For 11 crystals of three elements, we report the formation energy and shear modulus as obtained from calculations with PET-OMAD-S, run in UPET.

| crystal | formation energy (eV/atom) | shear modulus (GPa) |
|---|---|---|
| InB3Sb4 (Pmm2) | 0.40 | 47 |
| SrCa4La3 (Im-3m) | 0.16 | 13 |
| Si4GeSn (I-4m2) | 0.08 | 37 |
| ZnAgPt6 (P4/mmm) | −0.15 | 66 |
| Al4Sb3As (Amm2) | −0.17 | 30 |
| RbKH2 (P4/mmm) | −0.19 | 10 |
| Ga2InAs3 (Imm2) | −0.26 | 30 |
| TiGaCu2 (Heusler) | −0.27 | 32 |
| TaVRe (Imma) | −0.29 | 76 |
| MgCdSe2 (P3m1) | −0.89 | 13 |
| Y4AsP3 (Pm-3m) | −1.66 | 52 |

The formation energy is highest for InB3Sb4, with 0.40 eV/atom, and lowest for Y4AsP3, with −1.66 eV/atom. No clear trend connects the shear modulus with the formation energy here. The mean formation energy is −0.70 eV/atom among the 3 crystals that contain arsenic and −0.14 eV/atom among the rest.